Listed below are the maximum zone-centre phonon frequency without LO shift, density and minimum optical phonon frequency of 9 crystals of space group Pa-3. The values were calculated with UPET at the PET-OMat-S level.

<table>
<tr><th>crystal</th><th>max. phonon at Γ, no LO shift (cm⁻¹)</th><th>density (g/cm³)</th><th>min. optical phonon at Γ (cm⁻¹)</th></tr>
<tr><td>IrO2</td><td>665.95</td><td>12.4</td><td>185.0</td></tr>
<tr><td>HfO2</td><td>678.04</td><td>10.1</td><td>-110.8</td></tr>
<tr><td>OsS2</td><td>445.79</td><td>9.3</td><td>114.3</td></tr>
<tr><td>NiAs2</td><td>265.24</td><td>7.1</td><td>95.7</td></tr>
<tr><td>RuS2</td><td>416.47</td><td>6.1</td><td>153.8</td></tr>
<tr><td>CoP2</td><td>414.46</td><td>5.0</td><td>64.0</td></tr>
<tr><td>AlSb</td><td>290.13</td><td>4.5</td><td>43.4</td></tr>
<tr><td>BaSb2</td><td>203.99</td><td>4.4</td><td>-27.7</td></tr>
<tr><td>AlAs</td><td>339.41</td><td>3.9</td><td>82.2</td></tr>
</table>

The densities range from 3.9 g/cm³ for AlAs to 12.4 g/cm³ for IrO2. In most cases, the density is higher where the maximum zone-centre phonon frequency without LO shift is higher. An exception is provided by CoP2 and NiAs2: CoP2 has the higher maximum zone-centre phonon frequency without LO shift (414.46 cm⁻¹ against 265.24 cm⁻¹), yet its density is lower (5.0 g/cm³ against 7.1 g/cm³).

The occurrence of negative values among the tabulated phonon frequencies corresponds to imaginary modes, from which it is concluded that the structure is not stable in this form.